The table below lists 7 crystals of space group I-42d that contain antimony with their longitudinal speed of sound, elastic constant C11, Debye temperature and lattice parameter a. All values were calculated with PBEsol in the unnamed plane-wave code.

| crystal | longitudinal speed of sound (km/s) | C11 (GPa) | elastic Debye temperature (K) | a (Å) |
|---|---|---|---|---|
| ZnGeSb2 | 3.97 | 77.8 | 241.47 | 6.0898 |
| InAlSb2 | 4.01 | 70.6 | 232.38 | 6.3330 |
| Hf2InPt2Sb | 4.28 | 223.8 | 272.52 | 6.3074 |
| GaAlSb2 | 4.36 | 81.0 | 267.77 | 6.1350 |
| Hf2AlPt2Sb | 4.45 | 227.3 | 287.99 | 6.2363 |
| Ti2GaPt2Sb | 4.78 | 211.4 | 304.42 | 6.0561 |
| Ga2SbP | 4.87 | 105.1 | 325.07 | 5.7778 |

Crystals with a larger lattice parameter a tend to have a lower Debye temperature, though not in every case. The tendency does not hold for Hf2InPt2Sb and ZnGeSb2. The lattice parameter a of Hf2InPt2Sb is 6.3074 Å and that of ZnGeSb2 is 6.0898 Å, but the Debye temperature of Hf2InPt2Sb (272.52 K) is higher than that of ZnGeSb2 (241.47 K).

InAlSb2 comes out on top in lattice parameter a, at 6.3330 Å, while Ga2SbP sits at the bottom with 5.7778 Å. Crystals that contain gallium (3 of them) have a mean lattice parameter a of 5.9896 Å, whereas the other crystals average 6.2416 Å.